Maximum zone-centre phonon frequency without LO shift, minimum optical phonon frequency and minimum direct gap for a set of crystals of two elements

We calculated maximum zone-centre phonon frequency without LO shift, minimum optical phonon frequency and minimum direct gap for 10 crystals of two elements. The method was PBEsol, and the program was Quantum ESPRESSO 7.5.

```
crystal   structure  max. phonon at Γ, no LO shift (cm⁻¹)  min. optical phonon at Γ (cm⁻¹)  minimum direct gap (eV)
SnF2     P2_12_12_1                                 412.8                            35.65                    3.702
GaCl3          R-3c                                 309.7                            70.03                    1.790
ZnF2         P3_121                                 529.2                            76.78                    3.764
CO2          P3_121                                1174.2                           199.14                    6.323
CaH2           Pnma                                1140.5                           127.29                    3.558
Cu2S           R-3m                                 398.5                           -39.01                    0.709
SiGe           Ama2                                 470.0                            65.33                    0.355
RuAs2          Pnnm                                 305.7                           128.91                    0.803
InCl           Cmcm                                 132.6                            25.33                    1.026
LiN3           R-3m                                2239.1                           110.94                    4.138
```

As a tendency, a higher maximum zone-centre phonon frequency without LO shift goes with a larger minimum direct gap. SiGe and GaCl3 go against the tendency. The maximum zone-centre phonon frequency without LO shift is higher for SiGe, at 470.0 cm⁻¹ against 309.7 cm⁻¹. Its minimum direct gap is still smaller, at 0.355 eV against 1.790 eV. Of all entries, CO2 has the largest minimum direct gap (6.323 eV). SiGe has the smallest (0.355 eV).

The table lists imaginary phonon frequencies as negative numbers. Any such value means this form of the structure is not stable.